Below are the volume per atom, density of states near the Fermi level, formation energy and Fermi velocity of 9 crystals of space group Cmmm that contain gold. All values come from calculations with PBEsol in VASP 6.6.1.

| crystal | volume per atom (Å³) | DOS within 0.2 eV of the Fermi level (states/eV per atom) | formation energy (eV/atom) | mean Fermi velocity (×10⁵ m/s) |
|---|---|---|---|---|
| AuSn | 21.181 | 0.438 | -0.0547 | 11.797 |
| Nb3Au | 17.218 | 0.685 | -0.1146 | 4.656 |
| AgAu3 | 16.858 | 0.296 | -0.0379 | 11.630 |
| MnAu3 | 16.468 | 0.444 | 0.0537 | 5.774 |
| ZnAu3 | 16.362 | 0.286 | -0.1083 | 9.568 |
| CuAu3 | 15.796 | 0.296 | 0.0038 | 10.753 |
| AuPt3 | 15.450 | 1.163 | 0.0412 | 3.949 |
| AuPd3 | 15.138 | 1.490 | -0.0302 | 2.754 |
| AuRh3 | 14.335 | 1.646 | 0.1795 | 3.174 |

The density of states near the Fermi level ranges from 0.286 states/eV per atom for ZnAu3 to 1.646 states/eV per atom for AuRh3. Crystals with a higher Fermi velocity mostly have a lower density of states near the Fermi level. The tendency does not hold for AuSn and ZnAu3. Of the two, AuSn has the higher Fermi velocity (11.797 ×10⁵ m/s against 9.568 ×10⁵ m/s), while its density of states near the Fermi level is higher: 0.438 states/eV per atom against 0.286 states/eV per atom.